### Results for crystals of space group Pm-3m: density and mean nearest-neighbour distance

For 13 crystals of space group Pm-3m, the table gives the density and mean nearest-neighbour distance as we calculate them with rev-vdW-DF2, using VASP 6.6.1. The formula alone gives the mean atomic mass, so this column is not a calculated result.

```
crystal   density (g/cm³)  mean nearest-neighbour distance (Å)  mean atomic mass (u)
Sc3InN               5.00                                2.405                 52.74
Si                   2.86                                2.535                 28.09
LaB6                 4.76                                1.851                 29.11
Sb                   6.79                                3.099                121.76
Na4BrCl3             2.50                                2.848                 34.78
AlFe3C               6.57                                2.023                 41.31
Zr3NbC4              6.92                                2.317                 51.83
Sc3InB               4.28                                2.522                 52.10
AlCo3C               7.06                                2.005                 43.16
Te                   6.55                                3.187                127.60
Sn                   6.81                                3.070                118.71
Ti3AlC               4.21                                2.253                 36.52
Pb4Te3Se             8.03                                3.220                161.32
```

Pb4Te3Se has the largest mean nearest-neighbour distance in the table, 3.220 Å, and LaB6 has the smallest mean nearest-neighbour distance, 1.851 Å. As a tendency, the table pairs a larger mean nearest-neighbour distance with a higher mean atomic mass. The tendency does not hold for Si and AlCo3C. Although Si has the larger mean nearest-neighbour distance of the two, 2.535 Å against 2.005 Å, its mean atomic mass of 28.09 u is lower than the 43.16 u of AlCo3C. The comparison of Na4BrCl3 with Zr3NbC4 gives a further exception. Although Na4BrCl3 has the larger mean nearest-neighbour distance, with 2.848 Å against 2.317 Å, its mean atomic mass (34.78 u) is lower than the value for Zr3NbC4 (51.83 u).